Crystals of space group C222: lattice parameter b, volume per atom and band gap

In this section we turn to 9 crystals of space group C222, whose lattice parameter b, volume per atom and band gap were calculated with PW91 using SIESTA and are set out in the table below.

```
crystal	b (Å)	volume per atom (Å³)	band gap (eV)
Si2CO6	8.22	11.85	5.94
TiSi3O8	8.85	9.60	2.99
TiC2O6	9.05	11.68	2.71
Ti3SiO8	9.45	10.97	2.03
TiSi2O6	9.47	15.98	4.16
Si2SnO6	9.51	16.47	3.04
TiGe2O6	9.84	18.26	3.67
ZrSi2O6	9.94	17.50	5.16
Zr2HfTiO8	10.54	13.80	2.92
```

Of the crystals listed, Zr2HfTiO8 has the largest lattice parameter b, 10.54 Å, and Si2CO6 the smallest, at 8.22 Å. The volume per atom and the lattice parameter b tend to go together: where the volume per atom is larger, the lattice parameter b is mostly larger as well. The tendency does not hold everywhere. Compared with Ti3SiO8, Si2CO6 has the larger volume per atom (11.85 Å³ against 10.97 Å³) but a lattice parameter b that is smaller, 8.22 Å against 9.45 Å. The comparison of Si2SnO6 with Zr2HfTiO8 also runs against the trend. With a volume per atom of 16.47 Å³, Si2SnO6 exceeds the 13.80 Å³ of Zr2HfTiO8 and thus has the larger volume per atom, but its lattice parameter b (9.51 Å) is smaller than the value of 10.54 Å obtained for Zr2HfTiO8. The lattice parameter b increases throughout the series TiC2O6 9.05 Å, TiSi2O6 9.47 Å, TiGe2O6 9.84 Å, in which one element descends its group of the periodic table.

Band gaps calculated with PW91 are usually smaller than measured ones.